### Crystals that contain hafnium: density of states near the Fermi level, bulk modulus and maximum zone-centre phonon frequency without LO shift

For 6 crystals that contain hafnium, we worked out the density of states near the Fermi level, bulk modulus and maximum zone-centre phonon frequency without LO shift. The method was PBEsol, and the program was ABINIT 10.8.3. The table shows the values.

| crystal | DOS within 0.2 eV of the Fermi level (states/eV per atom) | bulk modulus (GPa) | max. phonon at Γ, no LO shift (cm⁻¹) |
|---|---|---|---|
| Zr3Hf (Cu3Au type) | 1.405 | 100.5 | 179.4 |
| Hf4O (Pm-3m) | 0.705 | 150.1 | 460.0 |
| HfC (rock salt) | 0.143 | 252.5 | 451.8 |
| Hf2TiC3 (P-3m1) | 0.146 | 254.6 | 678.0 |
| HfN (rock salt) | 0.300 | 291.4 | 502.7 |
| HfTa2C3 (I4/mmm) | 0.286 | 312.4 | 652.9 |

The bulk modulus is highest for HfTa2C3, at 312.4 GPa. It is lowest for Zr3Hf, at 100.5 GPa. Crystals with a higher bulk modulus mostly have a higher maximum zone-centre phonon frequency without LO shift as well. This is a trend, not a strict rule.

An exception is HfC. Its bulk modulus is higher than that of Hf4O, at 252.5 GPa against 150.1 GPa. Its maximum zone-centre phonon frequency without LO shift is lower, though, at 451.8 cm⁻¹ against 460.0 cm⁻¹. Taking only the 3 crystals that contain carbon, the mean bulk modulus is 273.2 GPa. Taking all the others, it is 180.7 GPa. For bulk modulus, HfC and Hf2TiC3 are almost equal (252.5 GPa and 254.6 GPa). For maximum zone-centre phonon frequency without LO shift, they are clearly apart (451.8 cm⁻¹ and 678.0 cm⁻¹).